The table lists the band gaps of 12 crystals that contain gallium, calculated with PBE+D3(BJ) in ABINIT 10.8.3. The structures come from a prior relaxation with PBE. We obtain the mean atomic mass from the formula, not from the calculations.

| crystal | mean atomic mass (u) | band gap (eV) |
|---|---|---|
| Al4GaInN6 (Cm) | 31.38 | 2.3 |
| Al3Ga2InN6 (Cm) | 34.94 | 2.0 |
| Al3Ga2InP6 (P31m) | 43.42 | 1.6 |
| Al3GaIn2P6 (P31m) | 47.18 | 1.5 |
| Al2GaInP4 (Pm) | 45.30 | 1.3 |
| Ga5InN6 (Cm) | 45.62 | 1.1 |
| Al2GaIn3N6 (P31m) | 46.02 | 0.7 |
| AlGa2In3N6 (P31m) | 49.58 | 0.5 |
| GaAlSb2 (P3m1) | 85.06 | 0.2 |
| Ga4BiP3 (Amm2) | 72.60 | 0.0 |
| Ga4SbP3 (Amm2) | 61.70 | 0.0 |
| Ga5BiSb4 (R3m) | 104.46 | 0.0 |

The 8 crystals that contain indium have a mean band gap of 1.4 eV, the others one of 0.1 eV. The band gap and the mean atomic mass largely move in opposite directions. Al3GaIn2P6 and Ga5InN6 go against this tendency: Al3GaIn2P6 has the larger band gap (1.5 eV against 1.1 eV), yet its mean atomic mass is higher (47.18 u against 45.62 u). Likewise, GaAlSb2 shows a larger band gap than Ga4SbP3 (0.2 eV versus 0.0 eV) and still has a mean atomic mass (85.06 u) that is higher than that of Ga4SbP3 (61.70 u).

Compared with measurement, PBE+D3(BJ) usually underestimates band gaps. These results say nothing about whether every crystal here can actually be made. Some are known only from calculations.